### Table of band gaps for crystals of space group Cmc2_1

Below are calculated values of the band gaps for 14 crystals of space group Cmc2_1. The method is LDA, and the program is VASP. The geometry of each crystal was relaxed beforehand, using PBEsol. Unlike the other columns, the mean atomic mass comes from the formula alone.

\begin{tabular}{lrr}
\hline
crystal & mean atomic mass (u) & band gap (eV) \\
\hline
NbVN2 & 43 & 0.00 \\
WP2 & 82 & 0.00 \\
Ba2CdAs2 & 107 & 0.36 \\
Ti2N2O & 28 & 2.04 \\
K2S3 & 35 & 1.17 \\
Li2SnO3 & 30 & 2.06 \\
Si2N2O & 20 & 4.87 \\
MnS & 43 & 0.84 \\
Na2GeO3 & 28 & 2.94 \\
Hf2GeN2O3 & 63 & 1.96 \\
HfGeTe4 & 127 & 0.16 \\
MoCS & 47 & 0.00 \\
Li2GeO3 & 22 & 3.66 \\
Ag2GeO3 & 56 & 0.00 \\
\hline
\end{tabular}

The table shows an inverse link. A higher mean atomic mass mostly comes with a smaller band gap. The tendency fails for Ba2CdAs2 and NbVN2. Of the two, Ba2CdAs2 has the higher mean atomic mass, with 107 u against 43 u. But the band gap of Ba2CdAs2 is larger: 0.36 eV against 0.00 eV. The band gap averages 2.50 eV over the 7 crystals that contain oxygen. Over the rest it averages 0.36 eV.